The table below gives the density, lattice parameter c and band gap for 13 crystals of space group I4_1/a, all of them calculated with PW91 in SIESTA 5.4.2.

```
crystal,density (g/cm³),c (Å),band gap (eV)
KClO4,2.48,13.740,5.038
HfSiO4,7.56,10.521,4.773
ZrHfO4,8.08,10.507,4.175
TaBiO4,9.09,11.452,3.378
HfTiO4,7.41,10.501,3.171
ZrTiO4,5.12,10.560,3.097
YVO4,4.68,11.296,2.681
HfSnO4,8.51,10.679,2.604
KBrO4,2.98,13.727,2.580
VInO4,5.54,11.196,1.528
AgTcO4,5.35,11.853,1.430
SnSiO4,5.69,10.953,1.362
Au2PbO4,10.71,10.364,0.220
```

I observe a general tendency for the lattice parameter c to be smaller in crystals whose density is higher, with some exceptions. An exception is TaBiO4: its density of 9.09 g/cm³ is higher than that of ZrTiO4 (5.12 g/cm³), but its lattice parameter c is larger, 11.452 Å compared with 10.560 Å. Splitting the table, the 4 crystals that contain hafnium average 10.552 Å in lattice parameter c, while the others average 11.682 Å. The lattice parameter c ranges from 10.364 Å for Au2PbO4 to 13.740 Å for KClO4.